This table gives calculated minimum direct gap and electron affinity for 9 films with (100) faces that contain oxygen. All values come from PBE calculations that we run in CP2K. The calculations use crystal structures that we relax beforehand with PBEsol.

```
crystal	crystal structure	film	minimum direct gap (eV)	electron affinity (eV)
RbAuO2(100)	Cmcm	9.4 Å	1.38	2.402
ScTaO4(100)	Cmmm	6.7 Å	2.12	5.599
TiO2(100)	P2_1/c	14.1 Å	2.27	5.331
Na3VO4(100)	I-42m	12.5 Å	2.32	3.020
HfTiO4(100)	C2/m	5.0 Å	2.41	3.567
LaNbSi2O8(100)	I-4m2	10.3 Å	2.48	4.588
TiSnO4(100)	I-4m2	7.7 Å	3.00	4.458
MgSiO3(100)	C2/m	10.3 Å	3.09	3.600
ZrTiO4(100)	C2/m	18.2 Å	3.35	3.785
```

ZrTiO4(100) has the largest minimum direct gap in the table (3.35 eV), and RbAuO2(100) has the smallest minimum direct gap (1.38 eV). The minimum direct gap does not follow the electron affinity in any clear way here.